Formation energy and maximum atomic spin moment of crystals of three elements

For 14 crystals of three elements I calculated formation energy and maximum atomic spin moment with PBE+U. The runs were done in VASP, and the results are in the table. Note on the mass column: it is determined by the formula and involves no calculation.

| crystal | structure | formation energy (eV/atom) | max. spin moment of an atom (μB) | mean atomic mass (u) |
|---|---|---|---|---|
| Gd5In11Ni6 | Cmmm | -0.40 | 6.9 | 109.16 |
| Li6Eu6As17 | I-43m | -0.50 | 6.7 | 76.80 |
| Gd3ZnGe2 | Pnma | -0.68 | 7.0 | 113.73 |
| Gd3Si2P4 | C2/c | -0.74 | 7.0 | 72.42 |
| EuPdSb | Pnma | -0.92 | 6.7 | 126.71 |
| BaFe7O9 | Pmm2 | -1.47 | 4.2 | 39.54 |
| K5MnO4 | Pmn2_1 | -1.57 | 3.8 | 31.44 |
| Fe6WO12 | P1 | -1.76 | 4.3 | 37.42 |
| NiSn2O5 | Cmcm | -1.83 | 1.8 | 47.01 |
| CsMn4O8 | I4/m | -1.89 | 3.5 | 36.97 |
| SrCr3O6 | C2/m | -2.43 | 2.9 | 33.96 |
| BaMnF6 | Cmme | -2.96 | 3.5 | 38.28 |
| Hf2FeO5 | Cmcm | -3.38 | 3.8 | 61.60 |
| Sr4Fe3F14 | P-62m | -3.50 | 3.8 | 37.33 |

There is a positive tendency between formation energy and maximum atomic spin moment. Where the formation energy is higher, the maximum atomic spin moment is mostly larger too. The tendency breaks for NiSn2O5 and Sr4Fe3F14. Although the formation energy of NiSn2O5 (-1.83 eV/atom) is higher than that of Sr4Fe3F14 (-3.50 eV/atom), the maximum atomic spin moment of NiSn2O5 (1.8 μB) is smaller than that of Sr4Fe3F14 (3.8 μB). Splitting the table, the 3 crystals that contain gadolinium average 7.0 μB in maximum atomic spin moment, against 4.1 μB for all others.